## Computed mean nearest-neighbour distance and density of states near the Fermi level in a set of films that contain tungsten

Listed here are 11 films that contain tungsten together with their mean nearest-neighbour distance and density of states near the Fermi level. The values were computed with PBE in the unnamed plane-wave code.

```
crystal	crystal structure	film	mean nearest-neighbour distance (Å)	DOS within 0.2 eV of the Fermi level (states/eV per atom)
IrWO5(110)	Amm2	6.8 Å	1.81	0.38
W2MoSi4Ge2(010)	Imm2	19.6 Å	2.60	0.40
Nb3WSi8(010)	Immm	12.2 Å	2.58	0.41
TaWN2(100)	Imm2	7.3 Å	2.13	0.43
TiWCN(11-20)	P3m1	8.7 Å	2.09	0.58
Zr3RuW2Si3(010)	Amm2	18.3 Å	2.60	0.68
ZrWSi2(010)	Pmc2_1	10.0 Å	2.52	0.69
TaW(010)	Cmmm	13.9 Å	2.76	0.86
W2Mo5(001)	C2/m	10.5 Å	2.63	0.88
TaW2(001)	Fmmm	6.8 Å	2.77	0.92
TiW2(010)	Cmmm	6.7 Å	2.71	1.17
```

The density of states near the Fermi level ranges from 0.38 states/eV per atom for IrWO5(110) to 1.17 states/eV per atom for TiW2(010). The data show that a larger mean nearest-neighbour distance is usually found alongside a higher density of states near the Fermi level. An exception is found in TiWCN(11-20) and W2MoSi4Ge2(010): the density of states near the Fermi level of TiWCN(11-20) is higher (0.58 states/eV per atom against 0.40 states/eV per atom), but its mean nearest-neighbour distance of 2.09 Å is smaller than the 2.60 Å of W2MoSi4Ge2(010).